Crystals that contain zinc: effective hole mass and effective electron mass

This table contains 16 crystals that contain zinc. Their effective hole mass and effective electron mass were computed with PW91 in GPAW. Prior to these calculations, the structures were relaxed with PBE. Unlike the other columns, the mean atomic mass is derived directly from the formula rather than calculated.

```
crystal             hole mass (mₑ)  mean atomic mass (u)  electron mass (mₑ)
Zn5Hg3S8 (P3m1)               0.32                    74               0.090
Zn6TeSO4 (Cm)                 2.18                    51               0.123
Mg3Zn4CdO8 (Pm)               0.77                    36               0.217
Zn3TeO2 (Cmc2_1)              0.81                    59               0.103
ZnGaInTe4 (I-4)               0.19                   109               0.092
Zn2CdHgTe4 (Cm)               0.11                   119               0.036
Zn3HgS4 (P3m1)                0.40                    66               0.122
Zn6Te4SeS (C222)              0.20                    84               0.088
Mg2Zn2SeS3 (Amm2)             0.51                    44               0.195
ZnBe2Cd4HgSe8 (Cm)            0.22                    85               0.088
ZnCO3 (R-3c)                  1.74                    25               0.724
Mg2Zn3Hg3S8 (P3m1)            0.31                    69               0.107
ZnPdPb2O6 (R3)                1.48                    68               1.501
ZnCd3Se4 (Cm)                 0.19                    90               0.062
MgZn2Hg3S6 (P3m1)             0.18                    79               0.065
ZnAl2P2I2 (C2)                0.75                    62               0.458
```

Crystals with a larger effective hole mass tend to have a lower mean atomic mass. An exception is formed by ZnPdPb2O6 and Mg2Zn2SeS3: ZnPdPb2O6 has the larger effective hole mass (1.48 mₑ against 0.51 mₑ), yet its mean atomic mass is higher (68 u against 44 u). For the 5 crystals that contain oxygen, the mean effective hole mass amounts to 1.40 mₑ. For all others it is 0.31 mₑ. With 2.18 mₑ, the effective hole mass of Zn6TeSO4 is the largest in the table. That of Zn2CdHgTe4, 0.11 mₑ, is the smallest.